Calculations with HSEsol in VASP provided the net spin moment per atom and band gap of 8 crystals that contain zirconium, which are summarized in the table below. Before these calculations, all structures were relaxed with r2SCAN. The mean atomic mass listed in the table is not a calculated result. It follows directly from the chemical formula.

| crystal | structure | mean atomic mass (u) | net moment per atom (μB) | band gap (eV) |
|---|---|---|---|---|
| ZrRuPb2O6 | Fm-3m | 70.3 | 0.200 | 0.00 |
| ZrHfCrN3 | P3m1 | 60.6 | 0.000 | 0.00 |
| ZrVN2 | P4/mmm | 42.5 | 0.502 | 0.00 |
| ZrCrO3 | Pnma | 38.2 | 0.800 | 2.02 |
| ZrFePbBiO6 | Imm2 | 65.9 | 0.500 | 2.40 |
| ZrHfNbVO8 | I-4 | 45.1 | 0.167 | 2.42 |
| ZrTiFe2Pb2Bi2O12 | C2 | 63.8 | 0.500 | 2.49 |
| ZrHf2VO8 | Cmmm | 52.3 | 0.083 | 2.52 |

For these crystals, knowing the net spin moment per atom says little about the band gap. The net spin moment per atom is almost equal for ZrVN2 (0.502 μB) and ZrFePbBiO6 (0.500 μB), whereas the band gap is 0.00 eV for the former and 2.40 eV for the latter.

It should be kept in mind that these calculations do not establish whether each crystal can actually be made. Some are known only as computed structures.